The table lists the minimum direct gap, electron affinity and ionisation energy of 9 films that contain oxygen. All values were calculated with r2SCAN in VASP. Relaxation of the structures preceded these runs and used PBEsol.

```
crystal	crystal structure	film	minimum direct gap (eV)	electron affinity (eV)	ionisation energy (eV)
Al5InO9(0001)	–	13 Å, In at the surface	2.46	2.10	4.56
La2MgHfSeO5(11-20)	–	11 Å, Se at the surface	3.13	4.02	7.13
SiO2(100)	P4_12_12	7.6 Å	6.37	2.07	8.44
NbAlO4(100)	C2/m	17.4 Å	3.74	4.38	8.01
SnSiO4(100)	Pmn2_1	8.9 Å	0.97	5.71	6.68
CoAgO2(11-20)	R-3m	7.1 Å	0.15	4.57	4.71
CdO(110)	zinc blende	10.8 Å	0.66	5.25	5.92
Hf2Sn3O10(001)	–	8 Å, Hf at the surface	2.31	3.06	5.36
Ta2O5(010)	–	13 Å, O at the surface	2.38	4.53	5.86
```

The minimum direct gap spans from 0.15 eV for CoAgO2(11-20) to 6.37 eV for SiO2(100). A larger electron affinity usually goes with a smaller minimum direct gap in this table. The trend fails for NbAlO4(100) against Al5InO9(0001). Electron affinity: 4.38 eV and 2.10 eV. Minimum direct gap: 3.74 eV and 2.46 eV. The minimum direct gap of NbAlO4(100) is larger despite the larger electron affinity. The electron affinity hardly separates Al5InO9(0001) (2.10 eV) from SiO2(100) (2.07 eV). The minimum direct gap does, at 2.46 eV and 6.37 eV.